The 13 crystals of space group P-6m2 in the table below are compared by their mean nearest-neighbour distance, elastic constant C13, elastic constant C44 and transverse speed of sound. Every entry is a calculated value, obtained with PET-OMat-S as implemented in UPET.

```
crystal,mean nearest-neighbour distance (Å),C13 (GPa),C44 (GPa),transverse speed of sound (km/s)
MgTiHg6,3.021,40,13.28,1.1
SrAlSn,2.963,7,21.75,2.5
Ag4PtIr3,2.759,106,31.38,2.0
Mg2ScSe3F,2.582,38,40.21,2.9
Al5Co3Rh2,2.579,65,15.64,2.3
Mn6GaSn,2.539,36,51.39,2.4
V3Mn3Sn2,2.530,61,54.03,2.6
TiCo6W,2.491,120,99.20,3.3
ZnNi4Pb,2.449,64,12.47,1.6
V2SeS,2.419,89,135.31,3.7
ZrTa2N3,2.251,228,145.50,3.3
TaW2N3,2.205,241,107.15,3.1
Cr4GaTlC2,2.187,78,84.74,3.1
```

Among these crystals, MgTiHg6 has the largest mean nearest-neighbour distance, at 3.021 Å, and Cr4GaTlC2 the smallest, at 2.187 Å. A larger mean nearest-neighbour distance usually goes along with a lower elastic constant C44, although the pattern is not strict. One departure from the rule concerns Mg2ScSe3F and ZnNi4Pb. Although Mg2ScSe3F has the larger mean nearest-neighbour distance (2.582 Å, compared with 2.449 Å), its elastic constant C44 of 40.21 GPa is higher than the 12.47 GPa of ZnNi4Pb. A close match in mean nearest-neighbour distance does not guarantee a close match in elastic constant C44. ZnNi4Pb and V2SeS lie at 2.449 Å and 2.419 Å in the one, yet at 12.47 GPa and 135.31 GPa in the other.